Calculations with PET-OMat-S in UPET gave the formation energy, maximum zone-centre phonon frequency without LO shift, elastic constant C44 and elastic constant C13 of 11 crystals of space group R3m that contain carbon. The table below shows the results.

| crystal | formation energy (eV/atom) | max. phonon at Γ, no LO shift (cm⁻¹) | C44 (GPa) | C13 (GPa) |
|---|---|---|---|---|
| Si6SnC7 | -0.03 | 898.7 | 122 | 58 |
| VTlC2 | 0.98 | 820.9 | 41 | 56 |
| VInC2 | 0.65 | 812.2 | 29 | 83 |
| VAlC2 | 0.14 | 801.5 | 51 | 112 |
| VGaC2 | 0.41 | 753.1 | 38 | 102 |
| Ta3VWC5 | -0.42 | 656.1 | 208 | 222 |
| TiWMoC2 | -0.28 | 635.3 | 112 | 177 |
| Zr2Hf3CN4 | -1.68 | 606.7 | 165 | 160 |
| ZrWMoC2 | -0.24 | 600.3 | 103 | 146 |
| ZrTiWC2 | -0.60 | 592.4 | 104 | 125 |
| Ge3Sn2Pb2C | 0.50 | 480.8 | 20 | 25 |

The elastic constant C13 ranges from 25 GPa for Ge3Sn2Pb2C to 222 GPa for Ta3VWC5. Most crystals with a higher formation energy show a lower elastic constant C13. The tendency does not hold for VGaC2 and Si6SnC7. The formation energy of VGaC2 is higher: 0.41 eV/atom against -0.03 eV/atom. But its elastic constant C13 is higher: 102 GPa against 58 GPa. Ta3VWC5 is another exception. Its formation energy of -0.42 eV/atom is higher than that of Zr2Hf3CN4 (-1.68 eV/atom), yet its elastic constant C13 of 222 GPa is higher than the 160 GPa of Zr2Hf3CN4. In the series VAlC2 112 GPa, VGaC2 102 GPa, VInC2 83 GPa, VTlC2 56 GPa, one element moves down its group. The elastic constant C13 falls at each step.